# Lattice parameter a and formation energy computed for crystals of space group Pmn2_1 that contain arsenic

Calculations with LDA in CP2K 2026.2 yielded the lattice parameter a and formation energy of 10 crystals of space group Pmn2_1 that contain arsenic, which are listed below. Only the mean atomic mass is taken directly from the formula rather than from the calculations.

```
crystal      a (Å)  mean atomic mass (u)  formation energy (eV/atom)
Al3AsP2     3.8865                    36                       −0.59
Al2AsP      3.9101                    40                       −0.56
Ga2AsP      3.8991                    61                       −0.37
GaAlAs2     3.9812                    62                       −0.41
Al2SbAs     4.1515                    63                       −0.33
Zr2SiAs     3.9418                    71                       −0.97
In2AsP      4.2016                    84                       −0.21
Ga2SbAs     4.1360                    84                       −0.22
ZnNiAs2Te2  4.3259                    88                       −0.02
GaIn2Sb2As  4.3806                   103                       −0.15
```

The lattice parameter a ranges from 3.8865 Å for Al3AsP2 to 4.3806 Å for GaIn2Sb2As. There is a tendency for the lattice parameter a to increase along with the mean atomic mass: crystals with a higher mean atomic mass mostly have a larger lattice parameter a. An exception is Ga2AsP: its mean atomic mass (61 u) is higher than that of Al2AsP (40 u), yet its lattice parameter a (3.8991 Å) is smaller than that of Al2AsP (3.9101 Å).